## Table of minimum direct gap and mean nearest-neighbour distance for films that contain bromine

Each row is one of 15 films that contain bromine. The columns hold minimum direct gap and mean nearest-neighbour distance. The values come from PBEsol calculations run in GPAW.

| crystal | crystal structure | film | minimum direct gap (eV) | mean nearest-neighbour distance (Å) |
|---|---|---|---|---|
| Ca2BrN(11-20) | R-3m | 7.3 Å | 1.3 | 2.44 |
| TlSbPBr(11-20) | R3m | 4.0 Å | 1.2 | 2.69 |
| CsSrBr3(001) | Pnma | 16.2 Å | 4.2 | 3.08 |
| Cs2Ga2Br3Cl3(110) | Fmm2 | 11.3 Å | 1.0 | 2.64 |
| CsRbSiI5Br(010) | Imm2 | 4.0 Å | 1.0 | 2.84 |
| CsCdBr3(10-10) | P6_3/mmc | 19.8 Å | 3.0 | 2.95 |
| RbBr(110) | rock salt | 9.7 Å | 3.8 | 3.33 |
| RbZnBr3(10-10) | P6_3/mmc | 12.7 Å | 3.2 | 2.77 |
| BaBr2(001) | Pnma | 14.8 Å | 4.4 | 3.20 |
| Cd3Br4F2(100) | I4/mmm | 7.9 Å | 2.3 | 2.41 |
| Hg2PBr(11-20) | R3m | 8.6 Å | 1.2 | 2.48 |
| CaCdAsBr(11-20) | P-6m2 | 9.6 Å | 1.5 | 2.69 |
| YTlBr4(010) | Cmmm | 5.2 Å | 3.3 | 2.84 |
| RbK2Br3(001) | – | 10 Å, K at the surface | 4.3 | 3.32 |
| CsBrF(110) | I4/mmm | 12.1 Å | 2.7 | 2.57 |

Where the minimum direct gap is larger, the mean nearest-neighbour distance is usually larger too. Cd3Br4F2(100) and CsRbSiI5Br(010) are one exception to this. The minimum direct gap of Cd3Br4F2(100) is larger (2.3 eV against 1.0 eV). Its mean nearest-neighbour distance is smaller (2.41 Å against 2.84 Å).